# Films that contain silicon and their surface energy and mean nearest-neighbour distance

This covers 19 films that contain silicon. For each one the table gives surface energy and mean nearest-neighbour distance, calculated with PET-OMat-S in UPET 0.3.1.

<table>
<tr><th>crystal</th><th>crystal structure</th><th>film</th><th>surface energy (J/m²)</th><th>mean nearest-neighbour distance (Å)</th></tr>
<tr><td>ZnSiP2(11-20)</td><td>P3m1</td><td>5.7 Å</td><td>0.546</td><td>2.2426</td></tr>
<tr><td>NiPdSiGe(110)</td><td>Pmm2</td><td>9.3 Å</td><td>0.690</td><td>2.4265</td></tr>
<tr><td>Mg4SiGe(11-20)</td><td>R-3m</td><td>6.8 Å</td><td>0.790</td><td>2.7213</td></tr>
<tr><td>Si2Ge2SnC(100)</td><td>Imm2</td><td>3.8 Å</td><td>0.811</td><td>2.0597</td></tr>
<tr><td>LaMgSi(110)</td><td>I4_1md</td><td>6.1 Å</td><td>0.844</td><td>2.7546</td></tr>
<tr><td>Y2Sc2Si3(11-20)</td><td>P-6m2</td><td>9.4 Å</td><td>0.935</td><td>2.6656</td></tr>
<tr><td>Pd2SiGe(100)</td><td>Pmn2_1</td><td>6.9 Å</td><td>1.061</td><td>2.4342</td></tr>
<tr><td>NiSi2(110)</td><td>fluorite</td><td>13.5 Å</td><td>1.104</td><td>2.3168</td></tr>
<tr><td>PdPtSi(110)</td><td>half-Heusler</td><td>8.1 Å</td><td>1.198</td><td>2.4356</td></tr>
<tr><td>ZrSiGe(001)</td><td>C2/c</td><td>11.3 Å</td><td>1.397</td><td>2.6425</td></tr>
<tr><td>PtIrSiGe(010)</td><td>P2_1/m</td><td>7.3 Å</td><td>1.490</td><td>2.3905</td></tr>
<tr><td>Ti2SiGe(010)</td><td>C2/m</td><td>5.4 Å</td><td>1.573</td><td>2.6285</td></tr>
<tr><td>LiSi2N3(110)</td><td>Cmc2_1</td><td>9.1 Å</td><td>1.627</td><td>1.7488</td></tr>
<tr><td>NiSi(010)</td><td>Pmmn</td><td>8.1 Å</td><td>1.672</td><td>2.3150</td></tr>
<tr><td>Nb2MoSi6(001)</td><td>C222</td><td>19.6 Å</td><td>1.825</td><td>2.5590</td></tr>
<tr><td>ZnSiN2(100)</td><td>Pna2_1</td><td>10.5 Å</td><td>1.850</td><td>1.7746</td></tr>
<tr><td>TiSi(010)</td><td>Pnma</td><td>11.0 Å</td><td>1.863</td><td>2.4738</td></tr>
<tr><td>TiTaCo2Si2(100)</td><td>Pmn2_1</td><td>5.5 Å</td><td>2.635</td><td>2.3828</td></tr>
<tr><td>CoWSi(100)</td><td>Pnma</td><td>6.0 Å</td><td>3.132</td><td>2.3563</td></tr>
</table>

The largest mean nearest-neighbour distance in the table belongs to LaMgSi(110) (2.7546 Å). The smallest belongs to LiSi2N3(110) (1.7488 Å). I see no clear link between surface energy and mean nearest-neighbour distance in this table. Compare ZnSiN2(100) and TiSi(010). Their surface energies are close, 1.850 J/m² and 1.863 J/m². Their mean nearest-neighbour distances, 1.7746 Å and 2.4738 Å, are clearly apart.